Calculated values of the formation energy, mean nearest-neighbour distance and density for 7 crystals that contain aluminium are collected in the table. The calculations used PET-OMat-S in UPET 0.3.1. The mean atomic mass follows from the chemical formula alone and did not need any calculation.

\begin{tabular}{lrrrrr}
\hline
crystal & structure & mean atomic mass (u) & formation energy (eV/atom) & mean nearest-neighbour distance (Å) & density (g/cm³) \\
\hline
Sc3Al3B2N8 & Pm & 21.84 & -1.1751 & 1.79 & 3.32 \\
Al5GaAs2N4 & P31m & 34.21 & -0.6856 & 2.00 & 3.95 \\
Al4Ga4P3N5 & Pm & 34.36 & -0.5652 & 2.01 & 3.98 \\
Zn2Cr3AlS8 & R-3m & 40.73 & -0.8380 & 2.37 & 3.74 \\
Ti4AlInC2 & P-6m2 & 44.66 & -0.7173 & 2.33 & 5.08 \\
Al5GaAs6 & C2/m & 54.51 & -0.1625 & 2.65 & 4.78 \\
LuMgAl3In3 & P-4m2 & 78.09 & -0.1126 & 3.05 & 6.05 \\
\hline
\end{tabular}

For the formation energy, the extremes are LuMgAl3In3 at -0.1126 eV/atom and Sc3Al3B2N8 at -1.1751 eV/atom. In most cases, a crystal with a higher formation energy also has a higher density. Al4Ga4P3N5 goes against this tendency. Its formation energy is higher than that of Ti4AlInC2 (-0.5652 eV/atom against -0.7173 eV/atom), yet its density, 3.98 g/cm³, is lower than the 5.08 g/cm³ of Ti4AlInC2. Averaged over the 3 crystals that contain nitrogen, the formation energy is -0.8086 eV/atom, compared with -0.4576 eV/atom for the rest.